## Calculated mean nearest-neighbour distance, band gap and density for crystals of space group P3m1

MS2 calculations in VASP gave the mean nearest-neighbour distance, band gap and density listed here for 12 crystals of space group P3m1. Mean atomic masses come from the formulas, not from the calculations.

| crystal | mean nearest-neighbour distance (Å) | mean atomic mass (u) | band gap (eV) | density (g/cm³) |
|---|---|---|---|---|
| Cd2TeSe | 2.70 | 108 | 0.5 | 5.68 |
| Ge5Pb3 | 2.59 | 123 | 0.0 | 6.99 |
| ZrNbWC3 | 2.23 | 67 | 0.0 | 9.86 |
| Al5NiCuPt2 | 2.46 | 72 | 0.0 | 7.40 |
| Ge5Sn2C | 2.36 | 77 | 0.0 | 5.66 |
| ScInN2 | 2.13 | 47 | 1.4 | 5.18 |
| HfNbWC3 | 2.22 | 82 | 0.0 | 12.19 |
| HfTaWN3 | 2.18 | 98 | 0.0 | 15.29 |
| TiNbWC3 | 2.18 | 60 | 0.0 | 9.51 |
| Ge5Sn3 | 2.55 | 90 | 0.0 | 5.49 |
| Ti2WCN2 | 2.12 | 53 | 0.0 | 9.00 |
| LaYO3 | 2.32 | 55 | 4.3 | 6.17 |

A larger mean nearest-neighbour distance tends to go with a higher mean atomic mass. Compare Al5NiCuPt2 and HfTaWN3: the mean nearest-neighbour distance of Al5NiCuPt2 is larger (2.46 Å against 2.18 Å), but its mean atomic mass is lower (72 u against 98 u). At 2.70 Å, the mean nearest-neighbour distance of Cd2TeSe is the largest in the table. At 2.12 Å, that of Ti2WCN2 is the smallest.